**Computed substitution energy, change in volume per atom and distance to the site's neighbours for molybdenum-doped crystals that contain oxygen**

The table below lists the substitution energy, change in volume per atom and distance to the site's neighbours of 7 molybdenum-doped crystals that contain oxygen, calculated with PET-OMAD-S in UPET 0.3.1.

```
crystal    crystal structure                                                              defect  substitution energy (eV)  change in volume (%)  mean distance to neighbours (Å)
Li2IrReO6                 R3                                          Mo-doped, cell of 40 atoms                      −1.2                 0.306                           1.9147
IrWO5                   Amm2                                          Mo-doped, cell of 28 atoms                       0.6                −0.103                           1.9403
WO3                   P4/nmm   Mo-doped, −1% biaxial strain in the (001) plane, cell of 32 atoms                       0.9                 0.185                           1.8532
WTeO6                    R-3  Mo-doped, +1% biaxial strain in the (0001) plane, cell of 32 atoms                       1.0                −0.034                           1.9017
HfWO5                   Pmma                                          Mo-doped, cell of 28 atoms                       1.0                −0.169                           1.9017
KNbO3                   Amm2                                          Mo-doped, cell of 30 atoms                       2.7                −1.889                           1.9446
TaNbO5                    Pm                                          Mo-doped, cell of 28 atoms                       3.4                −0.707                           1.9393
```

Mo-doped TaNbO5 has the highest substitution energy, 3.4 eV, and Mo-doped Li2IrReO6 the lowest, −1.2 eV. As a rule, the higher the substitution energy, the smaller the change in volume per atom, though not without exceptions. Mo-doped IrWO5 and Mo-doped WO3 break the rule: Mo-doped WO3 has a higher substitution energy (0.9 eV against 0.6 eV) and still a larger change in volume per atom (0.185 % against −0.103 %).

The defects are neutral, and their energies are for atoms exchanged with the pure elements.